The table gives the Debye temperature, mean nearest-neighbour distance and elastic constant C11 of 11 crystals that contain titanium, all of which I computed at the MACE-MPA-0 level using MACE.

| crystal | elastic Debye temperature (K) | mean nearest-neighbour distance (Å) | C11 (GPa) |
|---|---|---|---|
| Zr2Ti2MoC5 (R3m) | 747.77 | 2.23 | 455 |
| HfTiC2 (P4/mmm) | 669.36 | 2.26 | 498 |
| BaSrTi2O6 (Fm-3m) | 628.48 | 2.16 | 299 |
| Zr2TiNb2N5 (R-3m) | 581.96 | 2.22 | 422 |
| Ti3AlO6 (R3) | 569.50 | 1.95 | 301 |
| TiFe2Co2Ni7 (P-4m2) | 512.80 | 2.49 | 289 |
| Ti2CoO4 (spinel) | 475.66 | 2.00 | 225 |
| NaTiSnBiO6 (R3) | 453.77 | 2.08 | 233 |
| Ti3Ir3Si2Ge (P-62m) | 360.41 | 2.51 | 276 |
| Ti3Co3Si2Pb (P-62m) | 336.35 | 2.39 | 163 |
| Ti2ZnNi (P4/mmm) | 316.37 | 2.64 | 149 |

Zr2Ti2MoC5 shows the highest Debye temperature in the table, 747.77 K, while Ti2ZnNi shows the lowest, 316.37 K. In general, the elastic constant C11 is higher where the Debye temperature is higher, although the trend is not strict. An exception: Ti2CoO4 has a higher Debye temperature than Ti3Ir3Si2Ge (475.66 K against 360.41 K), yet its elastic constant C11 of 225 GPa is lower than the 276 GPa of Ti3Ir3Si2Ge.